Computed work function and surface energy for a set of films that contain titanium

The table below gives the work function and surface energy for 6 films that contain titanium. All values were obtained from PBE calculations carried out in Quantum ESPRESSO.

```
crystal          crystal structure   film  work function (eV)  surface energy (J/m²)
Ti5C2N3(100)                  C2/m  8.7 Å                 4.1                    3.8
TiNbB2(010)                   Amm2  9.9 Å                 3.9                    3.5
HfTiN2(11-20)                P-6m2  9.2 Å                 3.8                    2.5
ZrTiSi2Ge2(110)               F222  4.4 Å                 3.6                    1.5
ZrTiN(010)                    Cmmm  3.8 Å                 3.5                    2.3
HfTi4N5(001)                  I4/m  8.7 Å                 2.6                    1.3
```

Of all entries, the work function is largest for Ti5C2N3(100), at 4.1 eV, and smallest for HfTi4N5(001), at 2.6 eV. The surface energy and the work function are positively correlated: where the surface energy is higher, the work function is usually larger too. Comparing ZrTiN(010) and ZrTiSi2Ge2(110) shows a deviation from this behaviour, since ZrTiN(010) combines a higher surface energy (2.3 J/m² against 1.5 J/m²) with a work function that is smaller (3.5 eV against 3.6 eV).